# Calculated formation energy, density and mean nearest-neighbour distance of crystals that contain titanium

The following table gives formation energy, density and mean nearest-neighbour distance for 7 crystals that contain titanium. The values were obtained with PET-OMat-S, as implemented in UPET.

| crystal | structure | formation energy (eV/atom) | density (g/cm³) | mean nearest-neighbour distance (Å) |
|---|---|---|---|---|
| Ti2NCl | P-6m2 | −1.14 | 4.77 | 2.273 |
| TiTaSi4 | F222 | −0.52 | 6.54 | 2.549 |
| TiMn2Ga5 | I4/mmm | −0.25 | 7.18 | 2.616 |
| Ti2CN | R3m | −0.88 | 4.00 | 2.008 |
| Ti4Al2BiSb | Pmm2 | −0.18 | 6.46 | 2.830 |
| TiNbAl2 | I4/mmm | −0.39 | 4.90 | 2.830 |
| Zr4Ti4CuAg3 | I4mm | −0.06 | 6.90 | 2.839 |

As a tendency, the mean nearest-neighbour distance is larger for the crystals with a higher formation energy. TiMn2Ga5 does not follow this tendency: its formation energy is higher than that of TiNbAl2 (−0.25 eV/atom compared with −0.39 eV/atom), yet its mean nearest-neighbour distance is smaller (2.616 Å compared with 2.830 Å). In this set, Ti2NCl has the lowest formation energy, −1.14 eV/atom, and Zr4Ti4CuAg3 the highest, −0.06 eV/atom.